## Crystals that contain fluorine: computed minimum direct gaps

Using FLEUR MaX-R8.1 at the LDA level, we obtain the minimum direct gaps of 16 crystals that contain fluorine, listed in the table. The structures come from a prior relaxation with r2SCAN. We take the mean atomic mass directly from the formula, not from the calculations.

| crystal | structure | minimum direct gap (eV) | mean atomic mass (u) |
|---|---|---|---|
| MgF2 | rutile | 6.86 | 21 |
| CaF2 | fluorite | 7.20 | 26 |
| Ca2OF2 | Cmmm | 3.14 | 27 |
| Li2HfF6 | P-31m | 7.57 | 34 |
| SrF2 | fluorite | 6.66 | 42 |
| BaSnF6 | R-3 | 5.20 | 46 |
| Cd2HgF6 | P-3m1 | 1.67 | 60 |
| CsCdF3 | cubic perovskite | 4.15 | 60 |
| BaClF | P4/nmm | 5.14 | 64 |
| Ba2CuO2F | R-3m | 2.23 | 65 |
| PbF3 | Fm-3m | 2.60 | 66 |
| CsBiF4 | R-3m | 4.55 | 70 |
| CaMgBiF | P4/nmm | 0.85 | 73 |
| SrCuTeF | P4/nmm | 1.41 | 74 |
| CsBr2F | P4/mmm | 1.69 | 78 |
| PbF2 | P4_12_12 | 4.18 | 82 |

The minimum direct gap is largest for Li2HfF6, at 7.57 eV, and smallest for CaMgBiF, at 0.85 eV. Sorting by minimum direct gap, we find that the mean atomic mass mostly falls as the minimum direct gap rises. PbF2 departs from this tendency. Its minimum direct gap is larger than that of Cd2HgF6 (4.18 eV against 1.67 eV), but its mean atomic mass is higher (82 u against 60 u). BaClF and Ca2OF2 also depart from the tendency. BaClF has the larger minimum direct gap of the two, at 5.14 eV against 3.14 eV, yet its mean atomic mass of 64 u is higher than the 27 u of Ca2OF2.